This table gives calculated values of density of states near the Fermi level, degree of spin polarisation near the Fermi level and maximum atomic spin moment for 9 crystals that contain iron. The calculations were done with PBE in SIESTA 5.4.2. These calculations start from crystal structures that had been relaxed with another method, namely PBEsol. The mean atomic mass is fixed by the formula alone, so it does not depend on the calculations.

```
crystal     structure  DOS within 0.2 eV of the Fermi level (states/eV per atom)  mean atomic mass (u)  degree of spin polarisation (%)  max. spin moment of an atom (μB)
MnFeSb2O6          R3                                                       0.46                 45.03                            85.30                              3.53
FePd3      Cu3Au type                                                       0.76                 93.78                            47.54                              3.37
Fe2Pd        P6_3/mmc                                                       1.06                 72.70                            75.50                              2.95
Fe3Pd           Fm-3m                                                       0.92                 68.49                            70.51                              2.86
LaFeO3           R-3c                                                       0.52                 48.55                            54.67                              2.71
LaFeO3           Imma                                                       0.51                 48.55                            55.95                              2.71
ScHfFe4         F-43m                                                       0.67                 74.47                            18.70                              1.75
FeCoB2         Pmn2_1                                                       0.58                 34.10                            69.10                              1.26
FePdB2           Imma                                                       0.46                 45.97                            52.06                              1.03
```

Averaged over the 4 crystals that contain palladium, the density of states near the Fermi level is 0.80 states/eV per atom, compared with 0.55 states/eV per atom for the remaining crystals. There is a tendency here: the higher the density of states near the Fermi level, the higher the mean atomic mass. It does not hold for every pair. Compare Fe2Pd with FePd3. Although Fe2Pd has the higher density of states near the Fermi level of the two (1.06 states/eV per atom and 0.76 states/eV per atom), its mean atomic mass of 72.70 u is lower than the 93.78 u of FePd3.